### Results for crystals that contain titanium: product of resistivity and mean free path, Drude plasma energy and mean nearest-neighbour distance

The table lists product of resistivity and mean free path, Drude plasma energy and mean nearest-neighbour distance for 7 crystals that contain titanium, all calculated with PBEsol in GPAW.

```
crystal             resistivity × mean free path (×10⁻¹⁶ Ω m²)  Drude plasma energy (eV)  mean nearest-neighbour distance (Å)
ZrTiGe2 (R-3m)                                          41.463                     2.252                                 2.61
TiPt3 (Cu3Au type)                                      35.601                     2.509                                 2.76
Ti2C (R-3m)                                             12.394                     3.665                                 2.10
LuTiB4 (Immm)                                           12.239                     5.134                                 2.02
TiTa2C3 (Immm)                                           8.704                     6.654                                 2.19
TiVB2 (P4/mmm)                                           8.533                     5.919                                 2.18
TiMo (CsCl type)                                         3.641                     8.631                                 2.71
```

The largest mean nearest-neighbour distance was found for TiPt3, at 2.76 Å. The smallest mean nearest-neighbour distance was that of LuTiB4, at 2.02 Å. No clear relation between mean nearest-neighbour distance and product of resistivity and mean free path was found in this table.